Calculated maximum atomic spin moment, degree of spin polarisation near the Fermi level and density of states near the Fermi level of crystals that contain cobalt

We calculated the maximum atomic spin moment, degree of spin polarisation near the Fermi level and density of states near the Fermi level of 18 crystals that contain cobalt with PBEsol in SIESTA and give the results in the table. Before these calculations, the structures had been relaxed with LDA.

| crystal | max. spin moment of an atom (μB) | degree of spin polarisation (%) | DOS within 0.2 eV of the Fermi level (states/eV per atom) |
|---|---|---|---|
| AlCo2Mo (Heusler) | 0.981 | 12.9 | 1.0 |
| TiIn2CoO6 (P-6m2) | 1.121 | 61.6 | 0.3 |
| CoAg (WC type) | 1.706 | 74.2 | 1.2 |
| Co5Pd2Pt (P3m1) | 1.765 | 48.8 | 0.9 |
| CoNi4PdPt2 (Pmmm) | 1.787 | 58.4 | 1.3 |
| CoPt (R-3m) | 1.837 | 63.6 | 1.0 |
| CoRh (Cmmm) | 1.880 | 47.5 | 1.7 |
| Co3Pd4 (C2/m) | 1.905 | 73.8 | 1.0 |
| CoNi2Pd3 (C2/m) | 1.917 | 75.3 | 1.3 |
| YFe2CoH6 (Amm2) | 2.080 | 43.4 | 0.6 |
| Ca2FeCoO6 (Fm-3m) | 2.561 | 60.3 | 0.4 |
| FeCoPb2O6 (Fm-3m) | 2.580 | 9.8 | 0.6 |
| FeCo5Pd2 (P3m1) | 2.607 | 54.5 | 0.9 |
| Sr2FeCoO6 (Fm-3m) | 2.609 | 62.6 | 0.4 |
| Fe3Co2Pd2 (R3m) | 2.686 | 67.2 | 1.1 |
| Fe3CoNiPd (Amm2) | 2.687 | 42.8 | 0.9 |
| MnCoNi3Pd3 (P-4m2) | 3.150 | 65.3 | 1.4 |
| MnCoAgSn (F-43m) | 3.445 | 38.4 | 0.8 |

The maximum atomic spin moment ranges from 0.981 μB for AlCo2Mo up to 3.445 μB for MnCoAgSn. There is no clear connection here between the density of states near the Fermi level and the maximum atomic spin moment. The 7 crystals that contain iron have a mean maximum atomic spin moment of 2.544 μB, the others one of 1.954 μB.